Point defects in crystals that contain arsenic: distance to the site's neighbours and change in volume per atom

Below are the distance to the site's neighbours and change in volume per atom of 9 point defects in crystals that contain arsenic. The calculations used GFN1-xTB as implemented in tblite 0.8.0.

\begin{tabular}{lrrrr}
\hline
crystal & crystal structure & defect & mean distance to neighbours (Å) & change in volume (\%) \\
\hline
AlGa4As5 & R3m & Zn-doped, cell of 30 atoms & 2.56 & 0.152 \\
Al3AsP2 & P3m1 & Ga-doped, cell of 24 atoms & 2.47 & 0.324 \\
AlGa3As3P & Cm & 8.33\% Ge & 2.60 & 0.750 \\
GaB5As6 & Cm & Se-doped, cell of 36 atoms & 2.18 & 0.972 \\
Al3In2As5 & R3m & 16.7\% Ge & 2.44 & 1.278 \\
Al2Ga4As5N & Pm & Hg-doped, cell of 24 atoms & 2.61 & 1.372 \\
Al2AsP & Pm & Te-doped, cell of 48 atoms & 2.63 & 2.314 \\
AlGa3AsP3 & Amm2 & Pb-doped, cell of 32 atoms & 2.76 & 2.430 \\
AlGa4As4P & R3m & Sn-doped, cell of 30 atoms & 2.61 & 2.651 \\
\hline
\end{tabular}

The distance to the site's neighbours ranges from 2.18 Å for Se-doped GaB5As6 to 2.76 Å for Pb-doped AlGa3AsP3. Crystals with a larger distance to the site's neighbours mostly have a larger change in volume per atom as well.

Zn-doped AlGa4As5 and Se-doped GaB5As6 go against this tendency. Zn-doped AlGa4As5 has the larger distance to the site's neighbours (2.56 Å against 2.18 Å), yet its change in volume per atom is smaller: 0.152 % against 0.972 %. The same happens with AlGa3As3P with 8.33% Ge and Al3In2As5 with 16.7% Ge: AlGa3As3P with 8.33% Ge has the larger distance to the site's neighbours, 2.60 Å versus 2.44 Å, while its change in volume per atom, 0.750 %, is smaller than that of Al3In2As5 with 16.7% Ge, 1.278 %. The distance to the site's neighbours hardly separates AlGa3As3P with 8.33% Ge (2.60 Å) from Sn-doped AlGa4As4P (2.61 Å). Their changes in volume per atom, 0.750 % and 2.651 %, are clearly apart. The 5 crystals that contain phosphorus have a mean distance to the site's neighbours of 2.61 Å, the others a mean of 2.45 Å.